Density and volume per atom of crystals that contain nitrogen: calculated values

For each of 6 crystals that contain nitrogen, the table gives the density and volume per atom as calculated with AM05 in SIESTA.

| crystal | density (g/cm³) | volume per atom (Å³) |
|---|---|---|
| ZrNbN2 (C2/m) | 7.9 | 11.11 |
| Sc6In2CN (Fm-3m) | 4.9 | 17.89 |
| Al2InN3 (I-4m2) | 4.8 | 12.09 |
| YSc4N5 (I4/mmm) | 4.7 | 11.90 |
| BN (wurtzite) | 3.5 | 5.93 |
| Rb2PNO6 (Pm) | 2.6 | 19.91 |

The volume per atom is largest for Rb2PNO6 (19.91 Å³) and smallest for BN (5.93 Å³). There is no clear trend linking the density to the volume per atom in these results. The density follows from two numbers: the mean atomic mass in u and the volume per atom in Å³. Their ratio, times 1.6605, is the density in g/cm³.